**Crystals of space group I4/mmm: elastic constant C13, Fermi velocity and elastic constant C33**

This screening covers 9 crystals of space group I4/mmm. For each crystal, the elastic constant C13, Fermi velocity and elastic constant C33 were computed at the PBEsol level using VASP.

| crystal | C13 (GPa) | mean Fermi velocity (×10⁵ m/s) | C33 (GPa) |
|---|---|---|---|
| KN2 | 0.73 | 3.375 | 117.72 |
| NbP2 | 76.35 | 8.360 | 468.73 |
| TaNi3 | 186.65 | 4.415 | 356.19 |
| RbN2 | 0.64 | 3.412 | 100.55 |
| HfPd2 | 135.80 | 4.294 | 281.72 |
| Cd | 44.54 | 14.468 | 144.04 |
| HfPt2 | 168.91 | 4.094 | 331.98 |
| Hg | 32.87 | 11.618 | 32.06 |
| NbAs2 | 77.01 | 8.114 | 309.28 |

The Fermi velocity of Cd is the highest in this set, at 14.468 ×10⁵ m/s. At the other end, KN2 has a Fermi velocity of 3.375 ×10⁵ m/s. Within this set, the Fermi velocity does not follow the elastic constant C13 in any evident way.